## Results on formation energy and static permittivity for crystals that contain carbon

Calculations with PBE in Quantum ESPRESSO have now been completed for 13 crystals that contain carbon, and the table presents the resulting formation energy and static permittivity. The mean atomic mass listed in the table is not a result of the calculations but follows directly from the chemical formula.

```
crystal  structure  formation energy (eV/atom)  mean atomic mass (u)  static relative permittivity
Si5PbC6       P31m                        0.07                  35.0                          12.6
SiSnC2        P3m1                        0.43                  42.7                          12.1
Al2CS          R3m                       -0.48                  24.5                          11.2
Si5SnC6       P3m1                        0.00                  27.6                          11.1
GeC2N4       Pn-3m                        0.23                  21.8                           4.9
Si7SnC8       P3m1                       -0.06                  25.7                          11.0
CaCN2         R-3m                       -0.93                  20.0                           8.4
SiC2          P3m1                        0.25                  17.4                           9.2
SiC2N4       Pn-3m                       -0.23                  15.4                           4.7
SiC       wurtzite                       -0.27                  20.0                          10.6
GeSiC2      P6_3mc                        0.07                  31.2                          10.9
BaC2        I4/mmm                       -0.01                  53.8                          12.3
GeSiC2       P-4m2                        0.06                  31.2                          10.8
```

Where the static permittivity is higher, the mean atomic mass is usually higher too. One departure from the trend concerns Al2CS and GeSiC2 (P-4m2). With a static permittivity of 11.2, Al2CS lies above GeSiC2 (P-4m2) at 10.8, but its mean atomic mass, 24.5 u, is lower than that of GeSiC2 (P-4m2), 31.2 u.